### Calculated values of change in volume per atom, distance to the site's neighbours and maximum gap near the Fermi level for point defects in crystals that contain zinc

We calculated the change in volume per atom, distance to the site's neighbours and maximum gap near the Fermi level of 15 point defects in crystals that contain zinc with PBEsol, using VASP 6.6.1, and collect the results in the table below.

```
crystal     crystal structure                                           defect  change in volume (%)  mean distance to neighbours (Å)  max. gap near the Fermi level (eV)
Mg3Zn5Te8                Pmm2                       Ag-doped, cell of 32 atoms                  0.39                           2.7133                               1.030
Mg2ZnCdTe4                 Cm                                         12.5% In                  1.14                           2.9164                               0.762
ZnCdO2                    R3m                                           25% Sn                  0.68                           2.1461                               0.429
Zn2Cd4Se5S               P3m1                       Au-doped, cell of 36 atoms                  0.39                           2.5745                               0.333
Mg3ZnSi4N8                 P1                                          6.25% O                  1.29                           1.7383                               2.692
MgZn2CdO4                 R3m                       Sn-doped, cell of 32 atoms                  0.52                           2.1511                               0.429
CaZnO2                  P-4m2                       Sn-doped, cell of 32 atoms                  4.48                           2.2145                               0.475
ZnCd3Se2S2               Pmm2                                         12.5% As                  0.60                           2.5596                               0.596
MgZnGe2O6                  R3                       Au-doped, cell of 40 atoms                  2.22                           2.1542                               1.073
ZnS                      Imm2  25% P, +0.75% biaxial strain in the (110) plane                 -0.09                           2.3047                               1.939
ZnSiN2                   R-3m                       Li-doped, cell of 28 atoms                 -1.03                           2.2019                               2.665
Zn3SO6                     R3                       Al-doped, cell of 40 atoms                 -1.57                           1.9501                               1.668
Zn2CdHgS4                 R3m                                            25% P                 -0.76                           2.3878                               0.307
ZnGeO3                    R3c                                           25% Bi                  8.59                           2.3091                               1.103
Zn2TeSe                  P3m1                                           25% Al                  3.22                           2.5766                               0.310
```

- Across the crystals listed, the change in volume per atom gives no reliable indication of the maximum gap near the Fermi level.
- The mean change in volume per atom is -0.29 % among the 5 crystals that contain sulfur and 2.15 % among the remaining ones.
- Among the crystals considered, ZnGeO3 with 25% Bi has the largest change in volume per atom (8.59 %), whereas Al-doped Zn3SO6 has the smallest change in volume per atom (-1.57 %).